Computed values: minimum direct gap, density and volume per atom of crystals that contain sulfur

Calculations with MS2 in GPAW 26.7.0 gave the minimum direct gap, density and volume per atom of 11 crystals that contain sulfur. These values are collected in the table. Unlike the other columns, the mean atomic mass is fixed by the formula. It was not calculated.

| crystal | minimum direct gap (eV) | density (g/cm³) | volume per atom (Å³) | mean atomic mass (u) |
|---|---|---|---|---|
| Cd2TeS (P3m1) | 0.38 | 5.403 | 29.544 | 96.12 |
| ZnIn2S4 (spinel) | 1.92 | 4.692 | 21.399 | 60.47 |
| BeCdSeS (R3m) | 2.31 | 4.620 | 20.887 | 58.11 |
| LiAgS (half-Heusler) | 0.71 | 4.579 | 17.753 | 48.96 |
| CdZnS2 (P-4m2) | 1.77 | 4.507 | 22.285 | 60.48 |
| AlGaAg2S4 (I-4) | 1.80 | 4.257 | 21.487 | 55.09 |
| MgCd2SeS2 (P3m1) | 1.86 | 4.256 | 25.506 | 65.37 |
| CdSnS2 (P-4m2) | 1.02 | 4.187 | 29.272 | 73.81 |
| CdSO4 (I-4) | 4.49 | 3.290 | 17.537 | 34.74 |
| Li2YScS4 (C2/m) | 2.33 | 3.013 | 19.013 | 34.50 |
| Li2S (antifluorite) | 5.02 | 1.671 | 15.218 | 15.31 |

In most pairs of crystals, the one with the higher mean atomic mass has the smaller minimum direct gap. Check MgCd2SeS2 and LiAgS for yourself. MgCd2SeS2 has the higher mean atomic mass (65.37 u, against 48.96 u for LiAgS), yet its minimum direct gap (1.86 eV) is larger than that of LiAgS (0.71 eV). For Li2S, the minimum direct gap is 5.02 eV. No other crystal here reaches that. At the other end stands Cd2TeS, with 0.38 eV. CdSO4 and Li2YScS4 have nearly the same mean atomic mass, 34.74 u and 34.50 u. Their minimum direct gap differs clearly, 4.49 eV against 2.33 eV.